### Volume per atom and density of crystals of space group P3m1

Calculations with RPBE in SIESTA 5.4.2 give the volume per atom and density of the 9 crystals of space group P3m1 listed here. The mean atomic mass requires no calculation beyond the formula, so it is not a computed result.

| crystal | volume per atom (Å³) | mean atomic mass (u) | density (g/cm³) |
|---|---|---|---|
| Si2C | 13.2 | 23 | 2.855 |
| AlGaCO | 12.7 | 31 | 4.080 |
| Al2GaP2N | 18.1 | 33 | 3.046 |
| Na3Li3Bi2 | 27.9 | 63 | 3.771 |
| In2PN | 22.0 | 69 | 5.185 |
| MgCdSe2 | 29.4 | 74 | 4.165 |
| In3As2P | 29.9 | 88 | 4.864 |
| TaNbC | 14.2 | 95 | 11.111 |
| ZnCd3Hg2Se5S | 30.0 | 103 | 5.683 |

Of the crystals in the table, TaNbC has the highest density at 11.111 g/cm³, and Si2C has the lowest, at 2.855 g/cm³. On the whole, the mean atomic mass and the density rise together: where the mean atomic mass is higher, the density is mostly higher too.

Al2GaP2N and AlGaCO go against this tendency. The mean atomic mass of Al2GaP2N is higher (33 u against 31 u), while its density is lower: 3.046 g/cm³ against 4.080 g/cm³. Each atom of Al2GaP2N occupies 18.1 Å³ on average, while in AlGaCO the figure is 12.7 Å³. Because density is the mean atomic mass divided by the volume per atom, this makes Al2GaP2N the less dense of the two, even though its atoms are heavier. Volumes from RPBE are usually a little larger than measured ones, which makes the densities slightly too low.